Band gaps of crystals of space group C2/m

Calculations with r2SCAN in VASP 6.6.1 give the band gaps of the 11 crystals of space group C2/m listed in the table below. The crystal structures had been relaxed beforehand with another method, PBE. The mean atomic mass in the table is not a result of the calculations. It follows directly from the formula.

```
crystal	band gap (eV)	mean atomic mass (u)
Pt2IrTe6	0.00	149.8
Lu4TiSe4O4	0.30	86.7
Zr2Hf2SiN3	0.00	76.2
Sb2AsPF	0.00	73.7
WMo5N6	0.00	62.3
Li2AgBr3	3.21	60.2
Si3SnC	0.00	43.0
CaMnO2	2.30	31.8
NaMnO2	1.59	27.5
YAl3O6	5.12	26.6
MgTiO3	3.16	24.0
```

If we separate the 5 crystals that contain oxygen from the rest, the mean band gap is 2.49 eV in the first group and 0.54 eV in the second. On the whole, the mean atomic mass is lower where the band gap is larger. This is a tendency, not a strict law. Exceptions exist, and Lu4TiSe4O4 and WMo5N6 provide one. Although Lu4TiSe4O4 has the larger band gap of the two, 0.30 eV against 0.00 eV, its mean atomic mass of 86.7 u is higher than that of WMo5N6, 62.3 u. The same kind of exception appears when Li2AgBr3 is set beside NaMnO2. Here Li2AgBr3 has the larger band gap (3.21 eV, compared with 1.59 eV), and yet its mean atomic mass is higher (60.2 u, compared with 27.5 u).